A table of computed net spin moment per atom and band gap for crystals that contain titanium

Computed values of the net spin moment per atom and band gap are given for 9 crystals that contain titanium. We used HSE03 within the unnamed code. All structures had been relaxed with PBE before these calculations.

| crystal | net moment per atom (μB) | band gap (eV) |
|---|---|---|
| TiNiO3 (R-3) | 0.400 | 3.723 |
| TiVP4O14 (P1) | 0.050 | 2.603 |
| YTiTa2O8 (C2) | 0.083 | 2.395 |
| TiVO4 (Pmn2_1) | 0.167 | 2.142 |
| TiNbMo2O8 (C2/m) | 0.391 | 0.000 |
| ZrTi3VN5 (I4mm) | 0.149 | 0.000 |
| Ti2TaMoCN3 (P3m1) | 0.208 | 0.000 |
| KTi2TaO6 (P4mm) | 0.188 | 0.000 |
| TiVO4 (I-4m2) | 0.167 | 0.000 |

Knowing the band gap of a crystal here does not indicate its net spin moment per atom in any clear way. TiNiO3 has the largest net spin moment per atom in the table, at 0.400 μB. TiVP4O14 has the smallest, at 0.050 μB. For the 4 crystals that contain vanadium, the net spin moment per atom averages 0.133 μB. For the others, it averages 0.254 μB.